Below are outward shift of the neighbours and defect formation energy for 12 point defects in crystals that contain titanium. Every value is a calculated result. The calculations used PET-OMAD-S and were run in UPET 0.3.1.

| crystal | crystal structure | defect | mean outward shift of neighbours (Å) | defect formation energy (eV) |
|---|---|---|---|---|
| HfTi3CN3 | P4/mmm | Hf vacancy, cell of 31 atoms | -0.010 | 5.22 |
| Ti3NbSi4 | Pmmm | Ti-on-Si antisite (site 1 of 2), cell of 32 atoms | -0.005 | 0.25 |
| Ti2GeC | P6_3/mmc | C vacancy, cell of 31 atoms | 0.045 | 3.13 |
| Ba3Ti2TaO9 | Cmmm | Ba vacancy (site 1 of 2), cell of 29 atoms | 0.049 | 3.72 |
| ZrTi2 | P6/mmm | Ti-on-Zr antisite, cell of 36 atoms | -0.039 | -0.03 |
| Ti2CO | R-3m | C vacancy, cell of 27 atoms | 0.060 | 2.29 |
| Hf2Ti2NbN5 | R3m | Hf-on-Nb antisite, cell of 40 atoms | -0.009 | -1.57 |
| TiAl2Cu | P4/mmm | Ti vacancy, cell of 31 atoms | -0.025 | 2.08 |
| TiNbRu2 | Heusler | Ru-on-Ti antisite, cell of 32 atoms | 0.104 | 1.58 |
| Ti5Ge3 | P6_3/mcm | Ge-on-Ti antisite (8-fold site), cell of 32 atoms | 0.039 | 3.93 |
| Ti2CN | R-3m | N-on-C antisite, cell of 32 atoms | 0.005 | -2.16 |
| TiNbAlC | P-3m1 | Nb vacancy, cell of 31 atoms | -0.002 | 4.06 |

Knowing the defect formation energy of a crystal in this table says little about its outward shift of the neighbours.

The workflow treats the defects as neutral. The reference for exchanged atoms is the pure elements.